Crystals of space group P4mm that contain oxygen: calculated minimum optical phonon frequency, volume per atom and maximum zone-centre phonon frequency without LO shift

In a series of unnamed-code calculations with r2SCAN+rVV10, the minimum optical phonon frequency, volume per atom and maximum zone-centre phonon frequency without LO shift were determined for 8 crystals of space group P4mm that contain oxygen, and the table summarizes the outcome.

| crystal | min. optical phonon at Γ (cm⁻¹) | volume per atom (Å³) | max. phonon at Γ, no LO shift (cm⁻¹) |
|---|---|---|---|
| BaSnO2 | 137.4 | 18.01 | 356.6 |
| CaSnO2 | 170.3 | 17.23 | 492.0 |
| SrSnO2 | 148.8 | 16.97 | 415.3 |
| CuSnO2 | 160.2 | 15.87 | 576.3 |
| Ba2ZrTiO6 | 93.5 | 13.81 | 765.2 |
| ZrTiPb2O6 | -30.5 | 13.58 | 806.0 |
| HfTiPb2O6 | 40.5 | 13.37 | 789.2 |
| Ba3HfTi2O9 | -261.3 | 13.27 | 726.2 |

The volume per atom spans a range from 13.27 Å³ for Ba3HfTi2O9 up to 18.01 Å³ for BaSnO2. Crystals with a larger volume per atom tend to have a lower maximum zone-centre phonon frequency without LO shift, although the trend is not strict. An exception to the trend appears when ZrTiPb2O6 is compared with Ba3HfTi2O9. The volume per atom of ZrTiPb2O6, 13.58 Å³, is larger than that of Ba3HfTi2O9, 13.27 Å³, and still its maximum zone-centre phonon frequency without LO shift is higher, 806.0 cm⁻¹ against 726.2 cm⁻¹. For the phonon frequencies tabulated below, a negative sign marks an imaginary frequency. Such a frequency signals that the structure, in the form used for the calculation, is not stable.